Below are the band gaps of 10 crystals of space group P2_1/c. They were calculated, not measured. The method was PBEsol, and the program was the unnamed code. The mean atomic mass depends only on the formula. It is not an output of the calculations.

\begin{tabular}{lrr}
\hline
crystal & band gap (eV) & mean atomic mass (u) \\
\hline
LiBeN & 2.607 & 10.0 \\
LiAgF4 & 1.622 & 31.8 \\
Na2PdF4 & 1.196 & 32.6 \\
ZrO2 & 3.588 & 41.1 \\
HfVO4 & 0.000 & 48.9 \\
ZrS2 & 0.485 & 51.8 \\
AgP2 & 0.556 & 56.6 \\
HfVS4 & 0.000 & 59.6 \\
ZrSe2 & 0.157 & 83.1 \\
RhAs2 & 0.267 & 84.3 \\
\hline
\end{tabular}

In most pairs of crystals, the one with the larger band gap has the lower mean atomic mass. An exception appears with RhAs2 and HfVO4. With 0.267 eV, RhAs2 has the larger band gap, while HfVO4 has 0.000 eV. The mean atomic mass of RhAs2, 84.3 u, is higher than the 48.9 u of HfVO4. ZrO2 and LiAgF4 likewise contradict the tendency. Of the two, ZrO2 has the larger band gap (3.588 eV versus 1.622 eV). The mean atomic mass of ZrO2 (41.1 u) is still higher than that of LiAgF4 (31.8 u). Down the group, the band gap falls steadily: ZrO2 3.588 eV, ZrS2 0.485 eV, ZrSe2 0.157 eV.

With PBEsol, calculated band gaps tend to fall short of measured ones.